**Calculated minimum optical phonon frequency, volume per atom and density of crystals of two elements**

The table lists the minimum optical phonon frequency, volume per atom and density of 12 crystals of two elements, calculated with PET-MAD-S 1.6 in UPET.

\begin{tabular}{lrrrr}
\hline
crystal & structure & min. optical phonon at Γ (cm⁻¹) & volume per atom (Å³) & density (g/cm³) \\
\hline
Pd3Pt & Cu3Au type & 134.2 & 15.0 & 14.2 \\
La2O3 & P-3m1 & 91.6 & 16.3 & 6.6 \\
CdF2 & fluorite & 228.3 & 13.0 & 6.4 \\
Al2Ni & CdI2 type & 189.1 & 13.5 & 4.6 \\
PtRu & R-3m & 122.0 & 14.3 & 17.2 \\
TiH2 & fluorite & 1150.5 & 7.2 & 3.8 \\
In2Se3 & C2/m & -50.4 & 27.4 & 5.6 \\
AlF3 & ReO3 type & 207.6 & 11.7 & 3.0 \\
NbZn2 & cubic Laves & 101.0 & 14.8 & 8.4 \\
Al2Pt & antifluorite & 231.8 & 17.2 & 8.0 \\
K2S3 & Cmc2\_1 & 60.1 & 27.2 & 2.1 \\
InF3 & R-3c & 118.5 & 14.5 & 4.9 \\
\hline
\end{tabular}

TiH2 has the highest minimum optical phonon frequency in the table, 1150.5 cm⁻¹. The lowest is that of In2Se3, −50.4 cm⁻¹. Crystals with a higher minimum optical phonon frequency tend to have a smaller volume per atom. An exception is Al2Pt: its minimum optical phonon frequency is higher than that of PtRu (231.8 cm⁻¹ against 122.0 cm⁻¹), yet its volume per atom is larger (17.2 Å³ against 14.3 Å³).

Negative entries in the phonon frequency table are to be read as imaginary frequencies, and a structure that shows one is not stable in the given form.